### The change in volume per atom and distance to the site's neighbours of point defects in crystals that contain tungsten

For 10 point defects in crystals that contain tungsten, the change in volume per atom and distance to the site's neighbours come from calculations with PBEsol in GPAW. The table collects them.

```
crystal	crystal structure	defect	change in volume (%)	mean distance to neighbours (Å)
ZrAl6W	C2/m	8.33% Sn, +1% biaxial strain in the (001) plane	1.14	2.91
NbAl10W	P312	10% Cd	3.66	2.88
Ta3Al2W3	R32	12.5% Si	-0.52	2.80
Al5PtW2	P4/mmm	Zn-doped, cell of 32 atoms	-0.24	2.80
Al5CuWMo	P4/mmm	Hf-doped, cell of 32 atoms	1.66	2.75
W2MoSi6	C222	Re-doped, cell of 36 atoms	-0.06	2.62
W3MoB8	P3m1	16.7% Zr	2.19	2.50
TaWMoP3	Cm	11.1% C	-2.99	2.34
W2Mo3N5	P-6m2	25% Hf	1.48	2.29
WMoC2	Pmm2	12.5% B	1.08	2.21
```

Here the distance to the site's neighbours and the change in volume per atom seem unrelated. Neither tracks the other in a clear way. Of all crystals in the table, NbAl10W with 10% Cd has the largest change in volume per atom and TaWMoP3 with 11.1% C the smallest.